## A comparison of lattice parameter a and density in crystals of the Cu3Au type

Using Quantum ESPRESSO 7.5 with WC, the lattice parameter a and density were calculated for 11 crystals of the Cu3Au type, and the results are collected in the table below. It should be said that the mean atomic mass is taken from the formula and not from the calculations.

| crystal | a (Å) | density (g/cm³) | mean atomic mass (u) |
|---|---|---|---|
| LaIn3 | 4.714 | 7.66 | 120.84 |
| YSn3 | 4.653 | 7.33 | 111.26 |
| YIn3 | 4.574 | 7.52 | 108.34 |
| LuIn3 | 4.532 | 9.27 | 129.86 |
| Nb3Sn | 4.186 | 9.00 | 99.36 |
| ScGa3 | 4.056 | 6.33 | 63.53 |
| Ti3Au | 4.023 | 8.68 | 85.14 |
| Li3Au | 3.940 | 5.91 | 54.45 |
| AuPd3 | 3.940 | 14.01 | 129.06 |
| AlPd3 | 3.861 | 9.99 | 86.56 |
| TiZn3 | 3.852 | 7.09 | 61.00 |

AuPd3 has the highest density in the table (14.01 g/cm³), while the lowest density belongs to Li3Au (5.91 g/cm³). Crystals with a higher mean atomic mass mostly have a higher density as well, although this is a tendency and not a strict rule. LaIn3 departs from this tendency: its mean atomic mass is higher than that of AlPd3 (120.84 u against 86.56 u), yet its density is lower (7.66 g/cm³ against 9.99 g/cm³). For LaIn3 the volume per atom is 26.2 Å³, compared with 14.4 Å³ for AlPd3. Because density equals the mean atomic mass divided by the volume per atom, this larger volume is why LaIn3 is the less dense crystal despite its heavier atoms. Although the mean atomic mass of LuIn3 (129.86 u) is almost equal to that of AuPd3 (129.06 u), the density differs clearly: 9.27 g/cm³ against 14.01 g/cm³.